The density, mean nearest-neighbour distance and formation energy shown for the following 10 crystals with the antifluorite structure were obtained by calculation, with PET-OMat-S as the method and UPET 0.3.1 as the code.

<table>
<tr><th>crystal</th><th>density (g/cm³)</th><th>mean nearest-neighbour distance (Å)</th><th>formation energy (eV/atom)</th></tr>
<tr><td>Si2Sn</td><td>4.05</td><td>2.855</td><td>0.74</td></tr>
<tr><td>In2Cu</td><td>7.53</td><td>2.758</td><td>-0.02</td></tr>
<tr><td>Cu2Te</td><td>7.28</td><td>2.663</td><td>0.10</td></tr>
<tr><td>Al2Mo</td><td>4.44</td><td>2.631</td><td>0.45</td></tr>
<tr><td>Al2Pt</td><td>7.82</td><td>2.580</td><td>-0.90</td></tr>
<tr><td>Cu2Se</td><td>6.92</td><td>2.523</td><td>0.02</td></tr>
<tr><td>Cu2S</td><td>6.12</td><td>2.411</td><td>-0.05</td></tr>
<tr><td>Co2Ru</td><td>8.48</td><td>2.406</td><td>0.76</td></tr>
<tr><td>Fe2Ni</td><td>6.98</td><td>2.361</td><td>0.48</td></tr>
<tr><td>Co2P</td><td>7.22</td><td>2.232</td><td>-0.59</td></tr>
</table>

In this table, the density and the mean nearest-neighbour distance show no clear relation to each other. The mean nearest-neighbour distance is largest for Si2Sn and smallest for Co2P, with values of 2.855 Å and 2.232 Å. Replacing one element by the next in its group raises the mean nearest-neighbour distance every time in this series: Cu2S 2.411 Å, Cu2Se 2.523 Å, Cu2Te 2.663 Å.